Mean nearest-neighbour distance, minimum direct gap, ionisation energy and surface energy of films with (100) faces

Here we look at 10 films with (100) faces. Their mean nearest-neighbour distance, minimum direct gap, ionisation energy and surface energy, given in the table, come from calculations with PBE carried out in VASP 6.6.1.

| crystal | crystal structure | film | mean nearest-neighbour distance (Å) | minimum direct gap (eV) | ionisation energy (eV) | surface energy (J/m²) |
|---|---|---|---|---|---|---|
| ZnHg4Te5(100) | I-4m2 | 7.0 Å | 2.78 | 0.777 | 4.973 | 0.146 |
| ZnCd2Te3(100) | I-4m2 | 6.9 Å | 2.74 | 1.456 | 5.227 | 0.235 |
| Na2TeO3(100) | Pma2 | 10.6 Å | 2.07 | 3.126 | 4.149 | 0.330 |
| In3Sb2As(100) | I-4m2 | 6.9 Å | 2.78 | 0.574 | 4.621 | 0.397 |
| GaIn4As5(100) | Imm2 | 8.6 Å | 2.59 | 0.835 | 4.913 | 0.450 |
| Al2Ga3Sb2As3(100) | I-4m2 | 8.4 Å | 2.52 | 0.717 | 4.779 | 0.517 |
| SiO2(100) | rutile | 14.8 Å | 1.76 | 4.546 | 8.519 | 0.981 |
| Sc5AlN6(100) | C2/m | 6.7 Å | 2.14 | 0.470 | 3.261 | 1.050 |
| ZrO2(100) | P4_2/nmc | 5.4 Å | 2.07 | 2.629 | 4.935 | 1.570 |
| Mg3Zn2O5(100) | C2/m | 4.4 Å | 1.91 | 0.265 | 4.337 | 2.303 |

As a rule, though not without exceptions, a larger mean nearest-neighbour distance goes together with a lower surface energy in this table. Al2Ga3Sb2As3(100) and Na2TeO3(100) go against this tendency. Al2Ga3Sb2As3(100) has the larger mean nearest-neighbour distance (2.52 Å against 2.07 Å), yet its surface energy is higher: 0.517 J/m² against 0.330 J/m².